For this exercise I calculated the maximum atomic spin moment and formation energy of 8 crystals that contain titanium with PBEsol, running CP2K, and collected the results in the table below. I did not calculate the mean atomic mass. It comes directly from the chemical formula.

```
crystal,mean atomic mass (u),max. spin moment of an atom (μB),formation energy (eV/atom)
La2Ti3MnO10 (I-4m2),39.77,4.7,-3.09
Ba4TiTa2FeO12 (I4/mmm),60.35,3.9,-2.98
CsTiI3 (cubic perovskite),112.30,2.1,-1.17
CsTiCl3 (cubic perovskite),57.43,2.0,-1.74
ZrTi2CrC4 (C2/m),35.87,1.7,-0.60
TiSnPbC (Pmm2),96.45,1.6,1.03
Ti4Al7Co (Pmmm),36.61,1.1,-0.40
TiCo4W (F-43m),77.91,0.5,-0.12
```

The highest formation energy in the table belongs to TiSnPbC (1.03 eV/atom), the lowest to La2Ti3MnO10 (-3.09 eV/atom). Crystals with a larger maximum atomic spin moment mostly have a lower formation energy. Compare CsTiI3 with CsTiCl3: with maximum atomic spin moment values of 2.1 μB and 2.0 μB, the maximum atomic spin moment of CsTiI3 is larger. Its formation energy, however, is higher, at -1.17 eV/atom against -1.74 eV/atom.